## Calculated defect formation energy and maximum shift of a host atom of hydrogen interstitials

This table holds calculated values for 11 hydrogen interstitials. It gives their defect formation energy and maximum shift of a host atom. SevenNet-0 in SevenNet was used.

```
crystal	crystal structure	defect	defect formation energy (eV)	max. shift of a host atom (Å)
LiTaO3	R3c	H interstitial, cell of 41 atoms	0.213	1.069
TiSiC2	P6_3mc	H interstitial, cell of 33 atoms	0.608	0.825
GeSn3O8	Immm	H interstitial, cell of 25 atoms	0.380	0.390
YSc2Ga2N5	R-3m	H interstitial, cell of 31 atoms	0.487	0.369
Ti2O3	R-3c	H interstitial, cell of 41 atoms	1.140	0.328
LiCl	rock salt	H interstitial, cell of 33 atoms	2.128	0.277
Be4TeO7	F-43m	H interstitial, cell of 49 atoms	-0.632	0.224
LaInO	P4/nmm	H interstitial, cell of 25 atoms	0.035	0.177
IrMo	R-3m	H interstitial, cell of 33 atoms	0.606	0.146
W2MoSi6	C222	H interstitial, cell of 37 atoms	0.996	0.138
Zr2Fe	I4/mcm	H interstitial, cell of 25 atoms	-0.306	0.042
```

- The maximum shift of a host atom ranges from 0.042 Å for the H interstitial in Zr2Fe to 1.069 Å for the H interstitial in LiTaO3.
- The defect formation energy and the maximum shift of a host atom show no clear relation in this table.
- The H interstitial in TiSiC2 and the H interstitial in IrMo are close in defect formation energy (0.608 eV and 0.606 eV). They are far apart in maximum shift of a host atom (0.825 Å and 0.146 Å).